This table gives density and volume per atom for 15 crystals that contain germanium. The values are not measured. They were calculated with MACE-MPA-0, using MACE. Unlike the other columns, the mean atomic mass is fixed by the formula and needs no calculation.

```
crystal,structure,density (g/cm³),volume per atom (Å³),mean atomic mass (u)
SiGe3O8,P2/m,5.57,9.294,31.16
Zn4SiGe3O12,R3,6.02,9.645,34.97
In2Ge2O7,C2/m,5.45,13.477,44.26
ZrGe2SnO6,Fm-3m,5.45,13.752,45.12
Ni8Si7Ge,R3,6.71,11.424,46.17
HfTiGe2O6,Amm2,5.75,13.498,46.76
YTaGe2O6,Fm-3m,5.83,14.549,51.11
Zr4Si5Ge3,Cm,5.82,17.185,60.27
TiGe2,Fddd,6.66,16.047,64.38
MnFeGe4,I422,7.39,15.036,66.88
PdRuSiGe,P4mm,8.84,14.469,77.05
Zn3Pd3GeSn,Pm,9.18,15.979,88.34
TaWSi2Ge2,Cm,10.53,14.886,94.37
GeSn,Pm,5.51,28.829,95.67
Cs3AuGe4,Pmmn,4.86,37.871,110.78
```

As a rule of thumb for this table, the higher the mean atomic mass, the larger the volume per atom. Not every pair of crystals follows it. Compare TaWSi2Ge2 and Zr4Si5Ge3. TaWSi2Ge2 has the higher mean atomic mass, 94.37 u against 60.27 u. Its volume per atom, however, is smaller: 14.886 Å³ against 17.185 Å³. The mean atomic mass of TaWSi2Ge2 is 94.37 u and that of GeSn is 95.67 u, almost the same. Their volumes per atom, 14.886 Å³ and 28.829 Å³, differ clearly.

Whether each of these crystals can be made is not something this kind of calculation can tell. Some of them exist only on paper.